### Crystals of space group P-6m2, with calculated elastic constant C13 and maximum zone-centre phonon frequency without LO shift

This table gives the elastic constant C13 and maximum zone-centre phonon frequency without LO shift of 16 crystals of space group P-6m2. The values come from SevenNet-0 calculations run in SevenNet 0.13.0. The column with the mean atomic mass comes from the formula alone.

```
crystal,C13 (GPa),mean atomic mass (u),"max. phonon at Γ, no LO shift (cm⁻¹)"
TaW2N3,203.4,98.44,658
VWC2,199.0,64.70,713
TiNb3N4,181.3,47.83,621
TiNb2CN2,169.7,45.62,636
TaVN2,165.7,64.98,494
Ta3Pd8Si,140.1,118.52,221
CoNiPd2,112.1,82.62,256
YCo4Ni,111.2,63.89,277
InNi2Sb,88.0,88.49,215
Co3Cu,79.3,60.09,227
Gd2GaAu2P,76.2,134.86,237
In3Cu5,68.3,82.77,211
Gd2GaAu2As,68.2,142.18,177
InAu2Sb,61.1,157.63,106
Gd2GaAu2Sb,60.8,149.99,179
LaGaHg,42.6,136.41,137
```

A higher elastic constant C13 tends to go with a higher maximum zone-centre phonon frequency without LO shift. The rule does not hold for every pair. Ta3Pd8Si and YCo4Ni go against this tendency. Ta3Pd8Si has the higher elastic constant C13 of the two (140.1 GPa against 111.2 GPa). Yet its maximum zone-centre phonon frequency without LO shift is lower (221 cm⁻¹ against 277 cm⁻¹). The highest elastic constant C13 in the table belongs to TaW2N3, at 203.4 GPa. The lowest belongs to LaGaHg, at 42.6 GPa. In the series Gd2GaAu2P 76.2 GPa, Gd2GaAu2As 68.2 GPa, Gd2GaAu2Sb 60.8 GPa, only one element changes, moving down its group. The elastic constant C13 decreases every time.